# Table of quasiparticle mass enhancement and Sommerfeld coefficient for crystals of space group P6_3/mmc

I ran PBEsol+DMFT calculations in w2dynamics 1.1.5 on the bands of Quantum ESPRESSO 7.5 for 7 crystals of space group P6_3/mmc. The table gives their quasiparticle mass enhancement and Sommerfeld coefficient. I took structures that had already been relaxed with r2SCAN+D3(BJ). DMFT describes the paramagnet at 600 K. Mean atomic mass needs no calculation here. The formula alone gives it.

```
crystal,mass enhancement,Sommerfeld coefficient γ (mJ/(K²·mol of atoms)),mean atomic mass (u)
TiS2,1.1,0.3,37
TiSe2,1.1,0.5,69
TiTe2,1.1,0.8,101
NbSe2,1.2,2.8,84
VS2,1.5,4.0,38
VSe2,1.6,5.0,70
VTe2,1.8,7.0,102
```

Crystals with a larger Sommerfeld coefficient mostly have a larger quasiparticle mass enhancement as well. It is a tendency, not a strict rule. Averaged over the 3 crystals that contain vanadium, the quasiparticle mass enhancement is 1.6. For the rest it is 1.1.